**Calculated distance to the site's neighbours and change in volume per atom of point defects in crystals that contain silicon**

For this exercise, the distance to the site's neighbours and change in volume per atom of 8 point defects in crystals that contain silicon were calculated with r2SCAN, using VASP, and collected in the table below.

| crystal | crystal structure | defect | mean distance to neighbours (Å) | change in volume (%) |
|---|---|---|---|---|
| SiC | P6_3mc | 4.17% Mo | 2.026 | 1.57 |
| ScNbSi2O8 | I-4m2 | Ta-doped, cell of 48 atoms | 2.115 | −0.03 |
| SiGe5N8 | I-4 | 6.25% S | 2.220 | 5.64 |
| Si13Ge | Cm | 3.85% P | 2.337 | −0.93 |
| SiGe2 | C2/m | 12.5% Mn | 2.443 | 0.90 |
| Si | Ia-3 | 3.12% As | 2.443 | 0.04 |
| TiNbPd2Si2 | Pmn2_1 | 12.5% As | 2.621 | 0.77 |
| TiSi | Cmmm | 12.5% Hf | 2.812 | 2.78 |

Of all entries, TiSi with 12.5% Hf had the largest distance to the site's neighbours (2.812 Å) and SiC with 4.17% Mo the smallest distance to the site's neighbours (2.026 Å). Comparing the columns for change in volume per atom and distance to the site's neighbours revealed no clear tendency in either direction.